# Minimum optical phonon frequency and minimum direct gap across crystals of space group R3m

Calculated values of minimum optical phonon frequency and minimum direct gap for 13 crystals of space group R3m follow. All runs used r2SCAN in VASP.

| crystal | min. optical phonon at Γ (cm⁻¹) | minimum direct gap (eV) |
|---|---|---|
| BiP | 160 | 0.466 |
| BaCO3 | 154 | 5.295 |
| ZrSiC2 | 144 | 1.305 |
| AlSiP | 99 | 2.264 |
| AlBAs2 | 96 | 0.870 |
| Lu2O3 | 77 | 3.155 |
| GaSiP | 74 | 1.647 |
| MgCdS2 | 65 | 2.419 |
| Al4GaAsP4 | 60 | 2.269 |
| Al4SbAs2P | 54 | 1.206 |
| InSiP | 51 | 1.146 |
| Cd2SeS | 38 | 1.128 |
| BaSrZr2O6 | −137 | 3.801 |

No clear trend links minimum optical phonon frequency and minimum direct gap across these crystals. In the series AlSiP 99 cm⁻¹, GaSiP 74 cm⁻¹, InSiP 51 cm⁻¹, one element moves down its group, and the minimum optical phonon frequency falls at each step. BiP has the highest minimum optical phonon frequency in the table (160 cm⁻¹), and BaSrZr2O6 has the lowest (−137 cm⁻¹).

Where the table shows a negative phonon frequency, the mode is imaginary and the structure is not stable in this form.